The entries in the table are the formation energy, net spin moment per atom and degree of spin polarisation near the Fermi level of 7 crystals of space group I4/m, computed with PBEsol in GPAW. The column with the mean atomic mass is taken from the formula of each crystal rather than computed.

```
crystal    formation energy (eV/atom)  net moment per atom (μB)  mean atomic mass (u)  degree of spin polarisation (%)
Li4TiH4                         -0.19                     0.272                  8.85                             19.7
Nb4VN5                          -1.18                     0.121                 49.26                             29.0
La2AlRuO6                       -2.75                     0.100                 50.19                             83.1
TiRuPb2O6                       -1.69                     0.198                 65.93                             53.0
ZrRuPb2O6                       -1.78                     0.200                 70.27                             83.1
CuWPb2O6                        -1.43                     0.077                 75.78                             43.6
HfRuPb2O6                       -1.78                     0.200                 79.00                             84.8
```

The highest degree of spin polarisation near the Fermi level in the table belongs to HfRuPb2O6 (84.8 %), the lowest to Li4TiH4 (19.7 %). Crystals with a higher degree of spin polarisation near the Fermi level tend to have a lower formation energy, although the trend is not without exceptions.

HfRuPb2O6 and La2AlRuO6 go against this trend. HfRuPb2O6 has the higher degree of spin polarisation near the Fermi level of the two (84.8 % against 83.1 %), yet its formation energy, -1.78 eV/atom, is higher than that of La2AlRuO6, -2.75 eV/atom. The mean degree of spin polarisation near the Fermi level is 76.0 % for the 4 crystals that contain ruthenium and 30.8 % for all other crystals in the table. Only one element differs between the members of the series TiRuPb2O6 53.0 %, ZrRuPb2O6 83.1 %, HfRuPb2O6 84.8 %, moving down a group, and the degree of spin polarisation near the Fermi level increases throughout.